**Young's modulus, elastic constant C11, elastic constant C13 and Debye temperature: results for crystals that contain scandium**

Below are 14 crystals that contain scandium with their Young's modulus, elastic constant C11, elastic constant C13 and Debye temperature. We computed them with MACE-MPA-0, using MACE.

| crystal | structure | Young's modulus (GPa) | C11 (GPa) | C13 (GPa) | elastic Debye temperature (K) |
|---|---|---|---|---|---|
| ScAgSO | P3m1 | 44 | 103.4 | 52.0 | 237 |
| Sc2Se2S | P-6m2 | 52 | 96.5 | 3.5 | 262 |
| ScGaInAs3 | I4mm | 78 | 117.1 | 19.7 | 276 |
| Sc4ZnCdO8 | R3m | 130 | 242.8 | 59.0 | 476 |
| LaSc2TiO6 | R3 | 134 | 221.1 | 93.0 | 459 |
| ScSbO4 | I4_1/amd | 137 | 231.7 | 106.9 | 459 |
| Sc2Al4FeGe2 | I4/mmm | 141 | 180.4 | 53.5 | 463 |
| ScAgSi | P-62m | 154 | 172.0 | 70.9 | 422 |
| ScCo5 | P6/mmm | 179 | 253.5 | 116.6 | 434 |
| Y2ScGaN4 | R3m | 211 | 302.6 | 93.2 | 538 |
| ScTaO4 | I4_1md | 227 | 391.3 | 125.6 | 526 |
| Y2ScAlO6 | P4/mmm | 261 | 315.8 | 81.9 | 671 |
| YSc2InN4 | I-4m2 | 303 | 342.9 | 111.8 | 657 |
| Sc6InN7 | R-3m | 329 | 398.2 | 79.7 | 765 |

In Young's modulus, ScAgSO sits at the bottom with 44 GPa. Sc6InN7 sits at the top with 329 GPa. A higher elastic constant C11 tends to go with a higher Young's modulus. Not all crystals follow this. Sc4ZnCdO8 has a higher elastic constant C11 than ScAgSi, 242.8 GPa against 172.0 GPa. Its Young's modulus, 130 GPa, is still lower than the 154 GPa of ScAgSi. Of the crystals, 3 contain nitrogen. Their mean Young's modulus is 281 GPa, against 140 GPa for the others. These results say nothing about whether all the crystals can be made. Some exist only in calculations.